Band gaps of crystals of space group P4/mmm

For 11 crystals of space group P4/mmm, the band gaps were calculated with HSE06@PBE using GPAW 26.7.0, and the results are collected below. Before these calculations, all structures had been relaxed with PBE. The mean atomic mass needs no calculation, since the formula alone fixes it.

```
crystal    mean atomic mass (u)  band gap (eV)
Cs3RbCl4                   78.2            6.2
LaLu2YO6                   67.4            4.0
CsLaNb2O7                  51.8            3.5
Zr2SnPbO6                  60.4            3.1
NbInPb2O6                  71.8            2.9
NbGaPb2O6                  67.3            2.9
NbAlPb2O6                  63.0            2.5
Sr2InAgO4                  57.7            2.4
Ba2NbInO6                  57.8            2.0
Ag2IBr                    105.6            1.6
BaPbO2                     94.1            1.4
```

No clear link between the mean atomic mass and the band gap shows up in these results. Cs3RbCl4 has the largest band gap in the table, at 6.2 eV, and BaPbO2 the smallest, at 1.4 eV.